## Films with (0001) faces: mean nearest-neighbour distance, density of states near the Fermi level and work function

The following table reports calculated mean nearest-neighbour distance, density of states near the Fermi level and work function for 11 films with (0001) faces. The calculations were made with r2SCAN, and the unnamed code was used throughout.

\begin{tabular}{lrrrrr}
\hline
crystal & crystal structure & film & mean nearest-neighbour distance (Å) & DOS within 0.2 eV of the Fermi level (states/eV per atom) & work function (eV) \\
\hline
Co(0001) & hcp & 10.1 Å & 2.4231 & 0.8 & 4.998 \\
HfNi3(0001) & R-3m & 19.0 Å & 2.5216 & 0.3 & 4.593 \\
Al4CoIr2(0001) & R-3m & 13.3 Å & 2.4837 & 0.5 & 4.513 \\
Cu3Sn(0001) & P6\_3/mmc & 8.5 Å & 2.6011 & 0.3 & 4.510 \\
TaGeAs(0001) & – & 9 Å, As at the surface & 2.6387 & 0.4 & 4.493 \\
TaGe2(0001) & P6\_222 & 4.5 Å & 2.6309 & 0.6 & 4.327 \\
W4Mo(0001) & R-3m & 13.6 Å & 2.6377 & 0.5 & 4.263 \\
Pt2Si3(0001) & P6\_3/mmc & 6.1 Å & 2.4054 & 0.3 & 4.228 \\
Hf5Sn6Sb4(0001) & – & 13 Å, Sb at the surface & 2.9454 & 0.6 & 4.183 \\
HfSn2(0001) & – & 13 Å, Sn at the surface & 2.9560 & 0.5 & 4.027 \\
Pt2Sn3(0001) & P6\_3/mmc & 19.5 Å & 2.7287 & 0.4 & 3.999 \\
\hline
\end{tabular}

Of the crystals in the table, HfSn2(0001) has the largest mean nearest-neighbour distance, at 2.9560 Å, and Pt2Si3(0001) the smallest, at 2.4054 Å. In general, a larger mean nearest-neighbour distance is accompanied by a smaller work function, though the relation is not strict. The tendency does not hold for Cu3Sn(0001) and Pt2Si3(0001). With a mean nearest-neighbour distance of 2.6011 Å, Cu3Sn(0001) lies above Pt2Si3(0001) at 2.4054 Å, yet the work function of Cu3Sn(0001) is larger, with 4.510 eV against 4.228 eV.